The effective electron mass and band gap of 7 crystals of four elements were calculated with SG4 in VASP 6.6.1, and the results are collected in the following table. Prior to these calculations, all structures were relaxed with r2SCAN. The mean atomic mass listed in the table is obtained from the formula and does not depend on the calculations.

| crystal | structure | electron mass (mₑ) | band gap (eV) | mean atomic mass (u) |
|---|---|---|---|---|
| Ba2Sr2P2O | I4/mmm | 0.207 | 0.6 | 75 |
| GaIn2Cu3O6 | C2/m | 0.478 | 0.5 | 49 |
| AlIn2Cu3O6 | C2/m | 0.533 | 0.7 | 45 |
| ScIn2Cu3O6 | C2/m | 0.619 | 1.1 | 47 |
| HfGeN2O | Cc | 0.700 | 3.5 | 59 |
| Mg2TiSnO6 | R3 | 0.875 | 3.2 | 31 |
| Na3TaSe3S | R3m | 2.260 | 2.8 | 65 |

No crystal in the table exceeds the effective electron mass of Na3TaSe3S (2.260 mₑ), and none falls below that of Ba2Sr2P2O (0.207 mₑ). Effective electron mass and band gap are positively correlated in this set: crystals whose effective electron mass is larger mostly have a larger band gap. This does not apply to every pair. Na3TaSe3S has a larger effective electron mass than HfGeN2O (2.260 mₑ and 0.700 mₑ) and nevertheless a smaller band gap (2.8 eV and 3.5 eV).